The 10 crystals of space group P-6m2 that contain tellurium in the following table are characterised by their lattice parameter a, density, formation energy and density of states near the Fermi level, each value being the result of a calculation with PBE+D3(BJ) in VASP.

| crystal | a (Å) | density (g/cm³) | formation energy (eV/atom) | DOS within 0.2 eV of the Fermi level (states/eV per atom) |
|---|---|---|---|---|
| CdSnTe2 | 4.479 | 5.4 | -0.0604 | 0.27 |
| PTeBr | 3.541 | 5.6 | 0.3253 | 0.60 |
| GaHgTe2 | 4.426 | 6.5 | -0.0215 | 0.21 |
| NbAsTe2Se2 | 3.494 | 6.8 | -0.3341 | 0.71 |
| LuAsTe2Se2 | 3.881 | 7.0 | -0.5267 | 0.74 |
| ScTaTe2Se2 | 3.742 | 7.1 | -0.7050 | 0.89 |
| NbSbTe2Se2 | 3.492 | 7.1 | -0.3430 | 0.68 |
| HfTeSe | 3.714 | 8.1 | -0.8999 | 0.35 |
| NbWTe2Se2 | 3.392 | 8.5 | -0.4307 | 0.80 |
| TaWTe2Se2 | 3.395 | 9.6 | -0.3661 | 0.83 |

The density and the lattice parameter a tend to run in opposite directions: where the density is higher, the lattice parameter a is mostly smaller. Compare LuAsTe2Se2 and PTeBr. Although the density of LuAsTe2Se2 is higher (7.0 g/cm³ against 5.6 g/cm³), its lattice parameter a (3.881 Å) is larger than the 3.541 Å of PTeBr. The tendency is broken as well by ScTaTe2Se2 and NbAsTe2Se2. Of the two, ScTaTe2Se2 has the higher density (7.1 g/cm³ against 6.8 g/cm³), whereas its lattice parameter a is larger: 3.742 Å for ScTaTe2Se2 and 3.494 Å for NbAsTe2Se2.

A calculation of this kind cannot decide whether a crystal can be made, and some of the crystals here exist only on paper.